Results for crystals that contain boron: density, formation energy and mean nearest-neighbour distance

This table contains 10 crystals that contain boron. Their density, formation energy and mean nearest-neighbour distance were not taken from experiment but calculated with SevenNet-0 in SevenNet 0.13.0. No calculation is required for the mean atomic mass, which is fixed by the formula. Calculations of this kind do not show whether all of these crystals can be made. Some of them exist only on paper.

| crystal | structure | mean atomic mass (u) | density (g/cm³) | formation energy (eV/atom) | mean nearest-neighbour distance (Å) |
|---|---|---|---|---|---|
| W2B | I4/mcm | 126.16 | 16.8 | -0.3955 | 2.395 |
| GaBSb2 | P3m1 | 81.01 | 5.9 | 0.2621 | 2.391 |
| B6Sb5As | P3m1 | 62.38 | 5.9 | 0.2882 | 2.227 |
| La2B3C | Amm2 | 53.71 | 5.0 | 0.1521 | 1.894 |
| InCu2BO4 | I-4 | 39.59 | 5.9 | -1.2417 | 1.732 |
| Ni4B3 | C2/c | 38.17 | 7.5 | -0.2970 | 1.972 |
| Al3In2BN6 | Cm | 33.79 | 4.9 | -0.6769 | 1.849 |
| Al4InBN6 | P3m1 | 26.47 | 4.1 | -0.9086 | 1.844 |
| BAsO4 | P3_121 | 24.95 | 3.8 | -1.6692 | 1.520 |
| B2PN | P3m1 | 16.65 | 3.2 | -0.3053 | 1.691 |

At the upper end of the range of formation energy lies B6Sb5As with 0.2882 eV/atom. At the lower end lies BAsO4 with -1.6692 eV/atom. Crystals with a larger mean nearest-neighbour distance tend to have a higher formation energy as well. Against this tendency, the formation energy of W2B (-0.3955 eV/atom) is lower than that of La2B3C (0.1521 eV/atom), even though the mean nearest-neighbour distance of W2B (2.395 Å) is larger than that of La2B3C (1.894 Å). An additional exception is observed when Al3In2BN6 is compared with B2PN. The mean nearest-neighbour distance of Al3In2BN6 is larger (1.849 Å against 1.691 Å), whereas its formation energy (-0.6769 eV/atom) is lower than that of B2PN (-0.3053 eV/atom). Averaged over the 3 crystals that contain indium, the formation energy is -0.9424 eV/atom. For the other crystals the average is -0.2807 eV/atom.